**A table of point defects in crystals that contain ruthenium: density of states near the Fermi level, distance to the site's neighbours and change in volume per atom**

What follows is a set of 9 point defects in crystals that contain ruthenium, with the density of states near the Fermi level, distance to the site's neighbours and change in volume per atom of each worked out by calculation with HSE06 in the unnamed plane-wave code.

| crystal | crystal structure | defect | DOS within 0.4 eV of the Fermi level (states/eV per atom) | mean distance to neighbours (Å) | change in volume (%) |
|---|---|---|---|---|---|
| Ru2B3 | P6_3/mmc | 16.7% Ga | 0.18 | 2.2214 | 10.24 |
| RuSi | CsCl type | Sb-doped, cell of 32 atoms | 0.12 | 2.5942 | 2.51 |
| VRu | CsCl type | Nb-doped, cell of 32 atoms | 0.73 | 2.7804 | 1.91 |
| NbRu3 | Cu3Au type | 25% Zr | 0.83 | 2.7963 | 1.54 |
| AlRu | CsCl type | Au-doped, cell of 32 atoms | 0.58 | 2.5953 | 1.13 |
| BaRuO3 | P6_3/mmc | N-doped, cell of 30 atoms | 0.27 | 1.8617 | 0.96 |
| Ru | hcp | Ir-doped, cell of 36 atoms | 0.60 | 2.6630 | 0.15 |
| TiRu | CsCl type | Mo-doped, cell of 32 atoms | 0.24 | 2.6440 | -0.09 |
| RuO2 | P4_2/mnm | As-doped, cell of 24 atoms | 0.25 | 1.8660 | -1.08 |

The density of states near the Fermi level spans the range from 0.12 states/eV per atom for Sb-doped RuSi to 0.83 states/eV per atom for NbRu3 with 25% Zr. As a loose trend, the distance to the site's neighbours is larger in those crystals whose density of states near the Fermi level is higher. One pair that breaks the pattern is N-doped BaRuO3 and Sb-doped RuSi. Although N-doped BaRuO3 has a higher density of states near the Fermi level (0.27 states/eV per atom, compared with 0.12 states/eV per atom for Sb-doped RuSi), its distance to the site's neighbours is smaller (1.8617 Å, compared with 2.5942 Å).